### Crystals that contain oxygen: energy of the first bright exciton, exciton binding energy and refractive index at 589 nm with excitons

Using VASP 6.6.1 with HSE06+BSE, we calculated the energy of the first bright exciton, exciton binding energy and refractive index at 589 nm with excitons of 16 crystals that contain oxygen. The results are tabulated here. The structures used here come from relaxations with r2SCAN.

| crystal | first bright exciton (eV) | binding energy of the lowest direct exciton (eV) | refractive index at 589 nm, with excitons |
|---|---|---|---|
| CaWO4 (I4_1/a) | 4.6 | 1.4 | 2.03 |
| VGaO4 (Cmcm) | 3.7 | 1.1 | 2.15 |
| MgTiZnSnO6 (R3) | 4.1 | 0.5 | 2.20 |
| HfO2 (Pbcn) | 5.8 | 0.6 | 2.09 |
| MgTi2PbO6 (Pmm2) | 3.9 | 0.7 | 2.29 |
| Ti2SnPbO6 (I4mm) | 2.9 | 0.4 | 2.60 |
| Ta2O5 (C2/c) | 4.4 | 0.5 | 2.41 |
| MgHfO3 (R3c) | 6.2 | 0.8 | 2.05 |
| ZrHfO4 (P-4m2) | 5.4 | 0.4 | 2.35 |
| BiVO4 (I4_1/amd) | 3.3 | 0.5 | 2.47 |
| VInO4 (Cmcm) | 3.7 | 1.1 | 2.10 |
| CO2 (P4_12_12) | 8.3 | 0.9 | 1.81 |
| VAlO4 (Cmcm) | 3.4 | 1.3 | 2.11 |
| Ba2GeO4 (I4/mmm) | 4.0 | 0.6 | 2.12 |
| BeO (zinc blende) | 8.8 | 0.6 | 1.82 |
| BaWO4 (I4_1/a) | 4.7 | 2.1 | 1.92 |

The highest refractive index at 589 nm with excitons in the table belongs to Ti2SnPbO6 (2.60), the lowest to CO2 (1.81). A higher energy of the first bright exciton mostly goes with a lower refractive index at 589 nm with excitons, though not in every case. An exception is Ta2O5, whose energy of the first bright exciton of 4.4 eV exceeds that of VAlO4 (3.4 eV), yet whose refractive index at 589 nm with excitons (2.41) is higher than that of VAlO4 (2.11).